A look at band gap and mean nearest-neighbour distance in crystals of space group Cmce that contain oxygen

Here are 18 crystals of space group Cmce that contain oxygen, each with its band gap and mean nearest-neighbour distance. The numbers come from calculations with r2SCAN, run in VASP 6.6.1.

```json
[
  {"crystal": "Ca2RuO4", "band gap (eV)": 0.0, "mean nearest-neighbour distance (Å)": 2.0694},
  {"crystal": "CuO", "band gap (eV)": 0.0, "mean nearest-neighbour distance (Å)": 1.9569},
  {"crystal": "LaTeO", "band gap (eV)": 0.0, "mean nearest-neighbour distance (Å)": 2.5537},
  {"crystal": "YTeO", "band gap (eV)": 0.0, "mean nearest-neighbour distance (Å)": 2.4588},
  {"crystal": "Ca2TaO4", "band gap (eV)": 0.0, "mean nearest-neighbour distance (Å)": 2.0907},
  {"crystal": "La2CuO4", "band gap (eV)": 0.0, "mean nearest-neighbour distance (Å)": 2.1490},
  {"crystal": "Ca2IrO4", "band gap (eV)": 0.0, "mean nearest-neighbour distance (Å)": 2.0827},
  {"crystal": "Ca2RhO4", "band gap (eV)": 0.0, "mean nearest-neighbour distance (Å)": 2.0707},
  {"crystal": "Cu3AgO2", "band gap (eV)": 0.7, "mean nearest-neighbour distance (Å)": 1.8852},
  {"crystal": "Y2WO6", "band gap (eV)": 0.8, "mean nearest-neighbour distance (Å)": 2.0247},
  {"crystal": "LaSeO", "band gap (eV)": 0.9, "mean nearest-neighbour distance (Å)": 2.3991},
  {"crystal": "LaSO", "band gap (eV)": 1.9, "mean nearest-neighbour distance (Å)": 2.2891},
  {"crystal": "Bi2TeO6", "band gap (eV)": 2.0, "mean nearest-neighbour distance (Å)": 2.0580},
  {"crystal": "GeO", "band gap (eV)": 2.3, "mean nearest-neighbour distance (Å)": 1.9296},
  {"crystal": "Ba4Ti3O10", "band gap (eV)": 2.3, "mean nearest-neighbour distance (Å)": 2.1446},
  {"crystal": "Ba4SO3", "band gap (eV)": 2.5, "mean nearest-neighbour distance (Å)": 2.6871},
  {"crystal": "V2Zn3O8", "band gap (eV)": 3.0, "mean nearest-neighbour distance (Å)": 1.7927},
  {"crystal": "Sr2SnO4", "band gap (eV)": 3.6, "mean nearest-neighbour distance (Å)": 2.1589}
]
```

Ba4SO3 has the largest mean nearest-neighbour distance in the table. The smallest belongs to V2Zn3O8. Knowing the mean nearest-neighbour distance of a crystal here says little about its band gap. A similar mean nearest-neighbour distance does not guarantee a similar band gap. Ca2RhO4 and Bi2TeO6 show this, with mean nearest-neighbour distance values of 2.0707 Å and 2.0580 Å but band gap values of 0.0 eV and 2.0 eV.